## Calculated elastic constant C13 and Poisson's ratio of crystals that contain oxygen

The table below lists 11 crystals that contain oxygen with their elastic constant C13 and Poisson's ratio. All values were calculated with SevenNet-l3i5 in SevenNet.

```json
[
  {"crystal": "Sr3Nb2SnO9", "structure": "P4/mmm", "C13 (GPa)": 85, "Poisson's ratio": 0.2996},
  {"crystal": "SrAl2Ge2O8", "structure": "P-3", "C13 (GPa)": 46, "Poisson's ratio": 0.3127},
  {"crystal": "ScAlO3", "structure": "R-3", "C13 (GPa)": 110, "Poisson's ratio": 0.2966},
  {"crystal": "Sc2CdSnO6", "structure": "P-6m2", "C13 (GPa)": 93, "Poisson's ratio": 0.3941},
  {"crystal": "CaHfO2F2", "structure": "R3m", "C13 (GPa)": 83, "Poisson's ratio": 0.2976},
  {"crystal": "ScRuBi2O6", "structure": "R3", "C13 (GPa)": 90, "Poisson's ratio": 0.3491},
  {"crystal": "La2YAl3O9", "structure": "P-3m1", "C13 (GPa)": 104, "Poisson's ratio": 0.2894},
  {"crystal": "BaSrRu2O6", "structure": "P4/mmm", "C13 (GPa)": 121, "Poisson's ratio": 0.3294},
  {"crystal": "Lu3GaO6", "structure": "R-3", "C13 (GPa)": 120, "Poisson's ratio": 0.3160},
  {"crystal": "Sc2CdO4", "structure": "I-4", "C13 (GPa)": 61, "Poisson's ratio": 0.3777},
  {"crystal": "TiAlBi2O6", "structure": "P4/mmm", "C13 (GPa)": 135, "Poisson's ratio": 0.3482}
]
```

The highest elastic constant C13 in the table belongs to TiAlBi2O6 (135 GPa). The lowest elastic constant C13 belongs to SrAl2Ge2O8 (46 GPa). We do not see any clear link between Poisson's ratio and elastic constant C13 for these crystals.